## Point defects in crystals that contain nitrogen: maximum shift of a host atom, outward shift of the neighbours and density of states near the Fermi level

The maximum shift of a host atom, outward shift of the neighbours and density of states near the Fermi level listed here for 8 point defects in crystals that contain nitrogen are calculated values (PBEsol, VASP).

```
crystal	crystal structure	defect	max. shift of a host atom (Å)	mean outward shift of neighbours (Å)	DOS within 0.4 eV of the Fermi level (states/eV per atom)
Al2Ga2SbN3	Pm	Ga vacancy (next to 1 N), cell of 31 atoms	0.13	0.111	0.193
ZrHf2W3N6	P-6	Hf vacancy (site 2 of 2), cell of 35 atoms	0.13	0.108	0.247
ZrN	NiAs type	Zr vacancy, +1.5% biaxial strain in the (0001) plane, cell of 35 atoms	0.12	0.120	0.273
ZrHf5N6	C2/m	Hf vacancy (site 2 of 3), cell of 35 atoms	0.11	0.076	0.269
HfTi3N4	Pmmm	N vacancy (site 2 of 3), cell of 31 atoms	0.08	0.064	0.396
ZrHfN2	I4_1/amd	N vacancy, cell of 31 atoms	0.05	0.029	0.317
HfNbCN	R3m	Nb-on-Hf antisite, cell of 28 atoms	0.03	-0.007	0.320
Ti2CN	Pmmn	N-on-C antisite, cell of 32 atoms	0.02	0.009	0.305
```

The density of states near the Fermi level is highest for the N vacancy in HfTi3N4 (0.396 states/eV per atom) and lowest for the Ga vacancy in Al2Ga2SbN3 (0.193 states/eV per atom). Crystals with a higher density of states near the Fermi level tend to have a smaller maximum shift of a host atom. Not every pair fits. Although the density of states near the Fermi level of the N vacancy in HfTi3N4 is higher than that of the N-on-C antisite in Ti2CN (0.396 states/eV per atom, 0.305 states/eV per atom), its maximum shift of a host atom, 0.08 Å, is larger than the 0.02 Å of the N-on-C antisite in Ti2CN.